# Crystals of space group Pm-3m and their calculated mean nearest-neighbour distance and bulk modulus

For this part of the work we calculated the mean nearest-neighbour distance and bulk modulus of 11 crystals of space group Pm-3m, using PBEsol as implemented in VASP, and the results are collected in the table below.

| crystal | mean nearest-neighbour distance (Å) | bulk modulus (GPa) |
|---|---|---|
| Cs3KBr4 | 3.54 | 12.94 |
| K3NaI4 | 3.44 | 13.03 |
| Na8Se3S | 2.87 | 26.82 |
| Li8TeS3 | 2.52 | 36.98 |
| Sn | 3.03 | 54.67 |
| Cd3PbSe4 | 2.88 | 65.37 |
| SnPb3F8 | 2.53 | 77.86 |
| Al4AsP3 | 2.55 | 103.80 |
| Hf3SiN4 | 2.24 | 248.83 |
| TaNb3B4 | 2.29 | 254.57 |
| TiTa3C4 | 2.21 | 328.99 |

As the bulk modulus becomes higher, the mean nearest-neighbour distance generally becomes smaller, though a few crystals may depart from this pattern. This tendency does not hold everywhere. Sn has a higher bulk modulus than Na8Se3S (54.67 GPa against 26.82 GPa), yet its mean nearest-neighbour distance of 3.03 Å is larger than the 2.87 Å of Na8Se3S. The mean nearest-neighbour distance ranges from 2.21 Å for TiTa3C4 up to 3.54 Å for Cs3KBr4.